# Calculated maximum shift of a host atom, defect formation energy and outward shift of the neighbours for point defects in crystals that contain gallium

The table below lists the maximum shift of a host atom, defect formation energy and outward shift of the neighbours of 11 point defects in crystals that contain gallium, which I calculated with PET-OMat-S+D3(BJ) in UPET 0.3.1.

| crystal | crystal structure | defect | max. shift of a host atom (Å) | defect formation energy (eV) | mean outward shift of neighbours (Å) |
|---|---|---|---|---|---|
| Al2GaAs3 | P3m1 | As vacancy (next to 3 Al and 1 Ga), +1% biaxial strain in the (0001) plane, cell of 53 atoms | 0.551 | 3.662 | −0.21 |
| AlGaInP3 | Imm2 | P vacancy (next to 2 Al and 2 Ga), cell of 29 atoms | 0.182 | 3.617 | −0.16 |
| Al3Ga2AsP4 | R3m | Ga vacancy (next to 3 As and 1 P), cell of 29 atoms | 0.337 | 3.317 | −0.31 |
| GaAlP2 | R3m | Ga vacancy, cell of 27 atoms | 0.710 | 3.098 | 0.00 |
| Ga2SeS | P-6m2 | Ga vacancy (next to 1 Ga and 3 S), cell of 31 atoms | 0.652 | 2.988 | −0.03 |
| GaIn4As3P2 | R3m | As vacancy (site 2 of 3), cell of 29 atoms | 0.945 | 2.679 | −0.19 |
| Ga2TeSe | P3m1 | Ga vacancy (site 1 of 8), cell of 47 atoms | 0.449 | 2.564 | −0.06 |
| Ga4SbAs3 | Amm2 | As vacancy (site 1 of 2), cell of 31 atoms | 1.028 | 2.384 | −0.23 |
| Ga3InTe4 | P3m1 | Te-on-In antisite, cell of 32 atoms | 1.201 | 1.635 | 0.24 |
| GaCuHg2Se4 | I-42m | Cu vacancy, cell of 31 atoms | 0.143 | 0.260 | −0.13 |
| GaInS2 | P-6m2 | In-on-Ga antisite, cell of 32 atoms | 0.170 | 0.221 | 0.14 |

Comparing outward shift of the neighbours with maximum shift of a host atom across these crystals gives no recognisable trend. The maximum shift of a host atom ranges from 0.143 Å for the Cu vacancy in GaCuHg2Se4 to 1.201 Å for the Te-on-In antisite in Ga3InTe4.